For 20 crystals of space group P6_3/mmc, the elastic constant C12 and shear modulus were calculated with PET-MAD-S 1.6 in UPET 0.3.1. The results are listed in the table below. The mean atomic mass is obtained from the formula alone and is not an outcome of the calculations.

```
crystal   C12 (GPa)  shear modulus (GPa)  mean atomic mass (u)
ScTaC2         88.2                  116                  62.5
Li2MgSn        30.1                   23                  39.2
K2AgAs         21.2                   11                  65.2
LiCdCu2        53.9                   22                  61.6
V2GaP          91.7                   79                  50.6
Pd            160.6                   40                 106.4
NaAuTe         62.1                   11                 115.9
Ti3SiB2       105.6                   71                  32.2
InCuO2         77.4                   37                  52.6
Ga2Mo         133.8                   51                  78.5
CuScO2         67.9                   52                  35.1
Zr4AlN3        90.2                  112                  54.2
Ti3AlGe2       88.3                   39                  52.6
K2HgAs         29.3                    5                  88.4
GaHgO2         94.4                   38                  75.6
Li9Ge4         24.7                   27                  27.2
Ti2SiN         81.7                  104                  34.5
LiBeBi         38.0                   21                  75.0
Sc2Ga          66.3                   47                  53.2
Hf2AsP         86.7                   81                 115.7
```

Pd has the highest elastic constant C12 in the table (160.6 GPa). The lowest elastic constant C12 is found for K2AgAs (21.2 GPa). With some exceptions, the crystals with higher elastic constants C12 are also those with higher shear moduli. The tendency does not hold for Pd and ScTaC2. The elastic constant C12 of Pd, 160.6 GPa, is higher than that of ScTaC2, 88.2 GPa, but its shear modulus, 40 GPa, is lower than the 116 GPa of ScTaC2. Of the crystals in the table, 4 contain lithium. Their mean elastic constant C12 is 36.7 GPa, against 84.1 GPa for the remaining crystals. Although the elastic constant C12 of ScTaC2 (88.2 GPa) is close to that of Ti3AlGe2 (88.3 GPa), the shear modulus of ScTaC2 is 116 GPa, clearly different from the 39 GPa of Ti3AlGe2.